## Volume per atom and density of crystals of space group Fd-3m, calculated values

Using the unnamed code with PBE, the volume per atom and density were calculated for 9 crystals of space group Fd-3m, and the results are collected below. Mean atomic mass is included as a quantity fixed by the formula, independent of the calculations.

<table>
<tr><th>crystal</th><th>mean atomic mass (u)</th><th>volume per atom (Å³)</th><th>density (g/cm³)</th></tr>
<tr><td>GaB</td><td>40</td><td>12.8</td><td>5.24</td></tr>
<tr><td>MgI</td><td>76</td><td>33.0</td><td>3.81</td></tr>
<tr><td>BO</td><td>13</td><td>7.5</td><td>2.97</td></tr>
<tr><td>Zn4O</td><td>56</td><td>14.9</td><td>6.19</td></tr>
<tr><td>RbCd</td><td>99</td><td>42.7</td><td>3.85</td></tr>
<tr><td>Ca2Ag2O</td><td>62</td><td>25.8</td><td>4.01</td></tr>
<tr><td>KIr</td><td>116</td><td>21.9</td><td>8.77</td></tr>
<tr><td>NaBe</td><td>16</td><td>17.1</td><td>1.55</td></tr>
<tr><td>Al</td><td>27</td><td>17.5</td><td>2.57</td></tr>
</table>

Among the crystals listed, RbCd has the largest volume per atom (42.7 Å³) and BO the smallest (7.5 Å³). Crystals with a higher mean atomic mass tend to have a larger volume per atom as well. The tendency does not hold for GaB compared with NaBe. Although the mean atomic mass of GaB is higher, 40 u as opposed to 16 u, its volume per atom of 12.8 Å³ is smaller than the 17.1 Å³ of NaBe.